### Band gaps of crystals that contain tantalum

The band gaps of 8 crystals that contain tantalum were calculated with GPAW 26.7.0 at the HSE06@PBE level and are collected in the table. All structures were relaxed with PBEsol before these calculations. The mean atomic mass follows from the formula alone and needs no calculation.

| crystal | mean atomic mass (u) | band gap (eV) |
|---|---|---|
| Ta3N5 (Cmcm) | 76.61 | 2.4 |
| TaSbO4 (Pc) | 61.12 | 3.4 |
| K2TaNbO6 (Pm) | 44.80 | 3.8 |
| LaTa3O9 (C2/m) | 63.52 | 4.2 |
| MgTa2O6 (P-42_1m) | 53.58 | 5.0 |
| TaAlO4 (P-42_1m) | 45.32 | 5.5 |
| LuTaO4 (P2/c) | 69.99 | 6.0 |
| CaTa2O6 (P-31m) | 55.33 | 6.1 |

In this table there is no clear relation between band gap and mean atomic mass. LuTaO4 and CaTa2O6 are close in band gap, 6.0 eV against 6.1 eV, but not in mean atomic mass, 69.99 u against 55.33 u.